This brief covers 15 films that contain copper. Their ionisation energy, electron affinity and surface energy, as listed in the table, were calculated with LDA in GPAW.

| crystal | crystal structure | film | ionisation energy (eV) | electron affinity (eV) | surface energy (J/m²) |
|---|---|---|---|---|---|
| CuAgF4(001) | P2_1/c | 5.3 Å | 6.9 | 6.855 | 0.30 |
| InCuTe2(110) | I-42d | 8.7 Å | 4.9 | 4.095 | 0.46 |
| BaCuTeF(100) | P4/nmm | 4.3 Å | 3.7 | 2.860 | 0.52 |
| GaCuSe2(110) | I-42d | 7.8 Å | 5.3 | 4.229 | 0.55 |
| CuBiSeO(100) | P4/nmm | 3.9 Å | 4.0 | 3.622 | 0.58 |
| BaSrCuBrO2(11-20) | R3m | 4.1 Å | 3.3 | 1.754 | 0.60 |
| CuAsS(100) | Pnma | 11.2 Å | 4.5 | 4.436 | 0.62 |
| Cu2SnS3(010) | Cc | 11.3 Å | 5.0 | 4.980 | 0.62 |
| BaCuP(11-20) | P6_3/mmc | 4.1 Å | 3.0 | 2.270 | 0.82 |
| GaCu2BSe4(100) | I-4 | 10.7 Å | 5.5 | 5.266 | 1.06 |
| AlInCu2O4(010) | C2/m | 6.0 Å | 5.0 | 4.476 | 1.09 |
| InCuO2(11-20) | P6_3/mmc | 8.2 Å | 4.9 | 4.546 | 1.10 |
| Cu3AgO2(110) | Cmce | 8.7 Å | 5.8 | 5.603 | 1.12 |
| ScInCu2O4(010) | C2/m | 6.4 Å | 4.9 | 3.939 | 1.13 |
| CuPN2(110) | I-42d | 4.6 Å | 5.9 | 4.394 | 1.96 |

The ionisation energy ranges from 3.0 eV for BaCuP(11-20) to 6.9 eV for CuAgF4(001). A higher ionisation energy is, for the most part, accompanied by a larger electron affinity. GaCuSe2(110) and InCuO2(11-20) run against this tendency. The ionisation energy of GaCuSe2(110) is higher (5.3 eV against 4.9 eV), yet its electron affinity is smaller (4.229 eV against 4.546 eV). CuPN2(110) and Cu2SnS3(010) also do not follow the trend. The ionisation energy is higher for CuPN2(110) (5.9 eV) than for Cu2SnS3(010) (5.0 eV), while the electron affinity of CuPN2(110) (4.394 eV) is smaller than that of Cu2SnS3(010) (4.980 eV). A mean ionisation energy of 3.3 eV is found for the 3 entries that contain barium, as against 5.2 eV for the others.